## Calculated gap between filled and empty levels and maximum shift of a host atom for oxygen interstitials

For 16 oxygen interstitials, the gap between filled and empty levels and maximum shift of a host atom were calculated with LDA, using VASP 6.6.1. The results are given in the following table.

```
crystal     crystal structure                                                                      defect  gap between filled and empty levels (eV)  max. shift of a host atom (Å)
NaLi3S2                 Fd-3m                                            O interstitial, cell of 25 atoms                                     0.000                           0.47
MgZnO2                   R-3m  O interstitial, −1.6% biaxial strain in the (0001) plane, cell of 29 atoms                                     2.740                           0.63
YScN2                    Pmmn                                            O interstitial, cell of 33 atoms                                     0.032                           0.44
Si3GeO8                  C2/m                                            O interstitial, cell of 37 atoms                                     4.114                           0.84
WO3                   P-42_1m                                            O interstitial, cell of 33 atoms                                     0.099                           0.04
ZrTiO4                     Pc                                            O interstitial, cell of 25 atoms                                     2.682                           0.59
Cd3TeS2                  P3m1    O interstitial, −3% biaxial strain in the (0001) plane, cell of 25 atoms                                     0.000                           0.30
TiO2                     Pbcn                                            O interstitial, cell of 25 atoms                                     2.393                           0.80
Al2In2As3P                R3m                                            O interstitial, cell of 33 atoms                                     0.695                           0.43
InAlN2                  I-42d                                            O interstitial, cell of 33 atoms                                     1.158                           0.62
InSb              zinc blende                                            O interstitial, cell of 33 atoms                                     0.000                           0.47
MgZn3O4                  P3m1                                            O interstitial, cell of 33 atoms                                     1.040                           0.85
SiO2                 P4_2/mnm                                            O interstitial, cell of 25 atoms                                     5.376                           0.78
MgO                 rock salt                                            O interstitial, cell of 55 atoms                                     4.368                           0.69
Ga2AsP                  P-4m2                                            O interstitial, cell of 33 atoms                                     1.080                           0.49
SrTiO3       cubic perovskite                                            O interstitial, cell of 41 atoms                                     0.868                           0.31
```

In general, the gap between filled and empty levels is larger where the maximum shift of a host atom is larger. The O interstitial in MgZn3O4 and the O interstitial in MgZnO2 do not follow the tendency. The maximum shift of a host atom is 0.85 Å for the O interstitial in MgZn3O4 and 0.63 Å for the O interstitial in MgZnO2, so larger for the O interstitial in MgZn3O4, while the gap between filled and empty levels of the O interstitial in MgZn3O4 (1.040 eV) is smaller than that of the O interstitial in MgZnO2 (2.740 eV). The tendency is broken by the O interstitial in NaLi3S2 and the O interstitial in SrTiO3 as well. The maximum shift of a host atom is larger for the O interstitial in NaLi3S2 (0.47 Å) than for the O interstitial in SrTiO3 (0.31 Å), while the gap between filled and empty levels of the O interstitial in NaLi3S2 (0.000 eV) is smaller than the gap between filled and empty levels of the O interstitial in SrTiO3 (0.868 eV).